The table lists the density of states near the Fermi level and work function of 15 films that contain niobium, all calculated with r2SCAN in VASP. Before these calculations, all structures had been relaxed with PBE.

```
crystal           crystal structure                    film  DOS within 0.2 eV of the Fermi level (states/eV per atom)  work function (eV)
NbPd3(100)                   I4/mmm                   3.9 Å                                                       1.12                 4.9
TaNbAsP(010)                   Imm2                   6.8 Å                                                       0.55                 4.8
TaNb3(110)                    Fm-3m                   9.4 Å                                                       1.30                 4.7
NbW(010)                       Cmmm                  15.9 Å                                                       0.77                 4.6
TaNb5P6(010)                   Imm2                   5.0 Å                                                       0.84                 4.6
NbWO4(100)                        –  11 Å, O at the surface                                                       0.48                 4.5
Nb3Te4(0001)                 P6_3/m                   5.5 Å                                                       0.46                 4.5
NbN(11-20)                  WC type                   5.9 Å                                                       0.61                 4.1
Nb3Mo4(100)                    C2/m                  10.1 Å                                                       0.95                 4.1
NbMoCN(11-20)                  P3m1                   5.9 Å                                                       0.37                 3.7
TiNb2MoN4(11-20)              P-6m2                   7.3 Å                                                       0.64                 3.6
NbC(001)                  rock salt                   9.0 Å                                                       0.37                 3.6
Zr3NbC4(11-20)                 R-3m                   4.9 Å                                                       0.38                 3.5
TaNb2C3(001)                 I4/mmm                  13.5 Å                                                       0.31                 3.5
Nb5CN4(001)                    I4/m                   4.4 Å                                                       0.38                 3.0
```

The density of states near the Fermi level tended to follow the work function. Crystals whose work function was larger generally showed a higher density of states near the Fermi level. One counterexample was TaNbAsP(010), whose work function of 4.8 eV was larger than that of Nb3Mo4(100), at 4.1 eV. Its density of states near the Fermi level, 0.55 states/eV per atom, was nevertheless lower than the 0.95 states/eV per atom found for Nb3Mo4(100). Of the crystals in the table, 5 contain carbon. Their work function averaged 3.5 eV, whereas the others averaged 4.4 eV. The calculated work function was largest for NbPd3(100) (4.9 eV) and smallest for Nb5CN4(001) (3.0 eV).